## Calculated maximum atomic spin moment and gap between filled and empty levels for point defects in crystals that contain molybdenum

We used VASP with HSE06 to calculate the maximum atomic spin moment and gap between filled and empty levels of 8 point defects in crystals that contain molybdenum, and the table summarizes what came out. We took structures that had already been relaxed with PBE.

```
crystal    crystal structure                                             defect  max. spin moment of an atom (μB)  gap between filled and empty levels (eV)
V2MoO8                     –                  Sn-doped, sheet, cell of 33 atoms                              0.78                                      2.80
TiV2MoO10               P4mm                                             10% Cl                              0.76                                      1.18
TiMoBi2O8                 C2  Ti-on-Bi antisite (site 2 of 2), cell of 24 atoms                              0.73                                      1.07
WMoS4                      –                  In-doped, sheet, cell of 36 atoms                              0.56                                      0.99
Ba2ZnMoO6              Fm-3m                          N-doped, cell of 40 atoms                              0.50                                      0.77
MoTe2                      –                Mo vacancy, sheet, cell of 35 atoms                              0.46                                      0.50
MoS2                       –                  Nb-doped, sheet, cell of 36 atoms                              0.10                                      0.34
W3MoO12                   P4                                            8.33% N                              0.54                                      0.00
```

Sn-doped V2MoO8 stands out with the largest maximum atomic spin moment, 0.78 μB, whereas the smallest value, 0.10 μB, is found for Nb-doped MoS2. The maximum atomic spin moment tends to follow the gap between filled and empty levels, being larger for most crystals whose gap between filled and empty levels is larger.

The Mo vacancy in MoTe2 and W3MoO12 with 8.33% N go against this tendency: with a gap between filled and empty levels of 0.50 eV, the Mo vacancy in MoTe2 exceeds W3MoO12 with 8.33% N (0.00 eV) in this respect, yet its maximum atomic spin moment, 0.46 μB, is smaller than that of W3MoO12 with 8.33% N, 0.54 μB. The mean maximum atomic spin moment is 0.66 μB among the 5 crystals that contain oxygen and 0.37 μB among those that do not.